Listed below are the maximum atomic spin moment and volume per atom of 9 crystals that contain oxygen, as calculated using PBE and the Quantum ESPRESSO 7.5 code.

| crystal | max. spin moment of an atom (μB) | volume per atom (Å³) |
|---|---|---|
| VO (rock salt) | 1.6 | 9.13 |
| V2ZnO4 (I4_1/amd) | 1.3 | 10.66 |
| YCrO3 (R-3c) | 2.3 | 11.08 |
| NiAg2O2 (R-3m) | 0.5 | 12.37 |
| MnPbO3 (P6_3/mmc) | 2.4 | 13.15 |
| KLaCrO4 (I4mm) | 1.6 | 13.28 |
| MnSeO4 (Cmcm) | 4.1 | 13.77 |
| MnFeP2O6 (R3) | 3.9 | 15.67 |
| Cs2LiOs2O6 (R-3) | 0.1 | 26.89 |

A comparison of the maximum atomic spin moment with the volume per atom reveals no clear trend for the crystals listed. Separating the 3 crystals that contain manganese from the others gives mean values of the maximum atomic spin moment of 3.5 μB and 1.2 μB, respectively. The maximum atomic spin moment ranges from 0.1 μB for Cs2LiOs2O6 to 4.1 μB for MnSeO4. The densities given here may be slightly low, since PBE usually gives volumes somewhat larger than measured.